Minimum direct gaps of crystals of three elements, calculated values

The table lists the minimum direct gaps of 9 crystals of three elements, calculated with G0W0@PBEsol in VASP. Prior to these calculations, the structures were relaxed with rev-vdW-DF2. Mean atomic masses are obtained from the formula and are not results of the calculations.

| crystal | mean atomic mass (u) | minimum direct gap (eV) |
|---|---|---|
| AlB3N4 (Pm) | 14.43 | 4.81 |
| ScBN2 (P3m1) | 20.95 | 3.23 |
| GeSnO2 (P4mm) | 55.83 | 2.71 |
| Ge3SnS4 (Pm) | 58.10 | 1.56 |
| Ga2Ge2O5 (P-3m1) | 40.52 | 1.47 |
| Ge2SeS (Pmc2_1) | 64.07 | 1.41 |
| CdSn3O4 (Cm) | 66.57 | 1.30 |
| GeSnSe2 (P2_1/m) | 87.32 | 1.02 |
| Pb2Bi2Se5 (P-3m1) | 136.36 | 0.58 |

The minimum direct gap spans from 0.58 eV for Pb2Bi2Se5 to 4.81 eV for AlB3N4. Where the minimum direct gap is larger, the mean atomic mass is usually lower. Compared with Ga2Ge2O5, GeSnO2 has a larger minimum direct gap (2.71 eV against 1.47 eV) but a higher mean atomic mass (55.83 u against 40.52 u), contrary to the trend. Separating the 3 crystals that contain selenium from the rest gives a mean minimum direct gap of 1.00 eV for this group and 2.51 eV for the remainder.